To get a feel for how such data can be read, we start from a table of 6 crystals of space group I-42m that contain tellurium. Their elastic constant C11, formation energy and lattice parameter c were calculated with PET-OMat-S+D3(BJ) in UPET.

| crystal | C11 (GPa) | formation energy (eV/atom) | c (Å) |
|---|---|---|---|
| Cu2HgGeTe4 | 68 | -0.046 | 11.904 |
| Al2CuAgTe4 | 66 | -0.242 | 12.400 |
| MgCu2GeTe4 | 66 | -0.198 | 11.907 |
| AlAgHg2Te4 | 55 | -0.176 | 12.516 |
| InAgHg2Te4 | 51 | -0.141 | 12.927 |
| TlAgHg2Te4 | 47 | -0.061 | 13.096 |

In most cases, the crystal with the larger lattice parameter c of a pair is also the one whose elastic constant C11 is lower, so one property tends to fall as the other rises. Reading down the column, we find that the elastic constant C11 is highest for Cu2HgGeTe4, at 68 GPa, and lowest for TlAgHg2Te4, at 47 GPa.